A table of densities of states near the Fermi level for crystals that contain nickel

For this exercise we took 17 crystals that contain nickel and calculated their densities of states near the Fermi level with PBE, using SIESTA. The results are in the table. Before these calculations, the crystal structures had been relaxed with PBEsol. The mean atomic mass depended only on the formula, so it was not part of the calculated results.

```
crystal,mean atomic mass (u),DOS within 0.2 eV of the Fermi level (states/eV per atom)
NiPtMo (Imm2),116.57,0.67
Ni2SnBi (P-6m2),111.27,0.55
NiPtGe2 (Pmn2_1),99.76,0.30
Ni3Ag3Sn2 (Pmm2),92.14,0.62
Ni3Ag2Sn2 (C2/m),89.89,0.62
Fe3CoNiPt (P4mm),80.04,0.89
Co4NiRu5 (P4/mmm),79.98,1.56
Co3NiSiPb (P3m1),78.46,1.14
NiCu2Sn (Pmn2_1),76.12,0.44
Ni3Cu3Sn2 (Pmm2),75.52,0.52
HfNi2PtSi4 (Pm),75.41,0.36
ZrNiGe2 (Pmc2_1),73.79,0.56
Al3NiRhIr (P4mm),72.46,0.42
Co2NiPd (Pmmm),70.74,1.15
CoNi2Pd (P-6m2),70.68,1.21
Fe3CoNiPd (Amm2),65.26,0.82
FeCo3Ni3Ge (P4mm),60.17,0.89
```

Of all the crystals, Co4NiRu5 had the highest density of states near the Fermi level (1.56 states/eV per atom), while NiPtGe2 had the lowest (0.30 states/eV per atom). We also compared the mean atomic mass with the density of states near the Fermi level, but in this table the two showed no clear relation. Fe3CoNiPt and Co4NiRu5 had nearly the same mean atomic mass (80.04 u and 79.98 u), but their density of states near the Fermi level differed clearly: 0.89 states/eV per atom against 1.56 states/eV per atom.